Here are surface energy and density of states near the Fermi level for 9 films that contain titanium. The calculations used PBEsol and were carried out in ABINIT 10.8.3.

| crystal | crystal structure | film | surface energy (J/m²) | DOS within 0.2 eV of the Fermi level (states/eV per atom) |
|---|---|---|---|---|
| Hf2TiC3(010) | Immm | 6.8 Å | 1.9 | 0.17 |
| TiRu2(001) | I4_1/amd | 5.9 Å | 2.6 | 1.38 |
| ZrTiSi2(100) | Pmn2_1 | 5.5 Å | 2.1 | 0.55 |
| Ti2C(11-20) | R-3m | 7.6 Å | 3.2 | 1.03 |
| TiWSi4(110) | F222 | 4.0 Å | 2.2 | 0.59 |
| TiC(001) | rock salt | 4.3 Å | 2.0 | 0.23 |
| Ti2AlMo(110) | Heusler | 11.1 Å | 2.3 | 0.97 |
| Ti2SiC(100) | Imm2 | 8.8 Å | 2.3 | 0.91 |
| TiAl2(001) | I4_1/amd | 12.1 Å | 1.8 | 0.47 |

A higher density of states near the Fermi level tends to go with a higher surface energy. TiRu2(001) and Ti2C(11-20) are one exception to this. The density of states near the Fermi level of TiRu2(001) is higher (1.38 states/eV per atom against 1.03 states/eV per atom). Its surface energy is lower (2.6 J/m² against 3.2 J/m²). The density of states near the Fermi level ranges from 0.17 states/eV per atom for Hf2TiC3(010) to 1.38 states/eV per atom for TiRu2(001).